### Band gap, mean nearest-neighbour distance and ionisation energy of films that contain indium

The values in the following table, the band gap, mean nearest-neighbour distance and ionisation energy of 16 films that contain indium, were obtained from LDA calculations in VASP.

| crystal | crystal structure | film | band gap (eV) | mean nearest-neighbour distance (Å) | ionisation energy (eV) |
|---|---|---|---|---|---|
| ScIn3Te4(100) | – | 8 Å, Te at the surface | 0.6 | 2.911 | 5.25 |
| InSb(110) | zinc blende | 4.6 Å | 1.0 | 2.758 | 4.97 |
| InAlSb2(11-20) | R3m | 8.9 Å | 0.7 | 2.684 | 4.94 |
| Al5InSb6(10-10) | P31m | 6.5 Å | 0.5 | 2.648 | 5.25 |
| InAs(110) | zinc blende | 10.7 Å | 0.6 | 2.601 | 5.04 |
| GaInSbAs(11-20) | P3m1 | 8.5 Å | 1.0 | 2.532 | 5.05 |
| In3AsP2(100) | Imm2 | 8.3 Å | 1.1 | 2.521 | 5.28 |
| Al2Ga2InAs5(11-20) | R3m | 8.1 Å | 1.0 | 2.437 | 5.29 |
| GaIn2AsP2(010) | Imm2 | 18.3 Å | 0.8 | 2.417 | 5.13 |
| GaIn2P3(100) | Imm2 | 8.0 Å | 1.2 | 2.387 | 5.41 |
| InBAs2(11-20) | R3m | 5.7 Å | 0.4 | 2.127 | 4.49 |
| GaInO3(0001) | R-3 | 18.6 Å | 1.8 | 1.970 | 6.43 |
| InGaZnO4(11-20) | R3m | 6.6 Å | 1.7 | 1.918 | 6.60 |
| InAlN2(11-20) | P3m1 | 6.6 Å | 1.2 | 1.890 | 5.69 |
| Al2GaInO6(10-10) | P-3m1 | 8.2 Å | 1.7 | 1.869 | 6.29 |
| ScInCu2O4(010) | C2/m | 8.1 Å | 0.8 | 1.863 | 4.67 |

The band gap ranges from 0.4 eV for InBAs2(11-20) up to 1.8 eV for GaInO3(0001). On the whole, the band gap is larger where the ionisation energy is higher, although the rule is not strict. Not every pair fits, however. Compared with InSb(110), ScIn3Te4(100) has the higher ionisation energy, 5.25 eV against 4.97 eV, and still its band gap of 0.6 eV is smaller than the 1.0 eV of InSb(110). Al5InSb6(10-10) and ScInCu2O4(010) likewise break the trend: Al5InSb6(10-10) has the higher ionisation energy (5.25 eV against 4.67 eV), yet its band gap of 0.5 eV is smaller than the 0.8 eV found for ScInCu2O4(010). Averaged over the 4 crystals that contain oxygen, the band gap comes to 1.5 eV. For the remaining crystals the mean is 0.8 eV.